For this exercise we computed the density of states near the Fermi level, net spin moment per atom and degree of spin polarisation near the Fermi level of 8 crystals that contain iron with r2SCAN, using VASP, and collected the results in the following table. Before these calculations, all structures were relaxed with a different method, PBE. The mean atomic mass is included for comparison. It follows from the formula rather than from any calculation.

```
crystal      structure  mean atomic mass (u)  DOS within 0.2 eV of the Fermi level (states/eV per atom)  net moment per atom (μB)  degree of spin polarisation (%)
FeMoPbP             Pm                 97.49                                                      0.669                     0.387                             18.3
Fe3Ni3Pt2         Pmmm                 91.72                                                      0.505                     1.554                             46.8
MnFeCoPt          P4mm                 91.20                                                      0.447                     2.343                             41.6
Fe2Co2NiPd3       P2/m                 75.94                                                      0.656                     1.498                             60.6
MnFe2Co7          P3m1                 57.92                                                      0.772                     2.096                             61.6
Fe2Ni3          I4/mmm                 57.55                                                      0.627                     1.538                             57.7
Fe2Co2N         P4/mmm                 48.71                                                      0.703                     1.766                             70.7
CrFeBP          Pmn2_1                 37.41                                                      0.470                     0.659                              5.2
```

On the whole, the degree of spin polarisation near the Fermi level rises along with the density of states near the Fermi level: where the density of states near the Fermi level is higher, the degree of spin polarisation near the Fermi level is usually higher too. Not every pair follows the trend. Compare FeMoPbP and Fe3Ni3Pt2: the density of states near the Fermi level is 0.669 states/eV per atom for FeMoPbP and 0.505 states/eV per atom for Fe3Ni3Pt2, while the degree of spin polarisation near the Fermi level is 18.3 % and 46.8 %, so here the degree of spin polarisation near the Fermi level is lower for the crystal whose density of states near the Fermi level is higher. The 4 crystals that contain cobalt have a mean degree of spin polarisation near the Fermi level of 58.6 %, while the others average 32.0 %.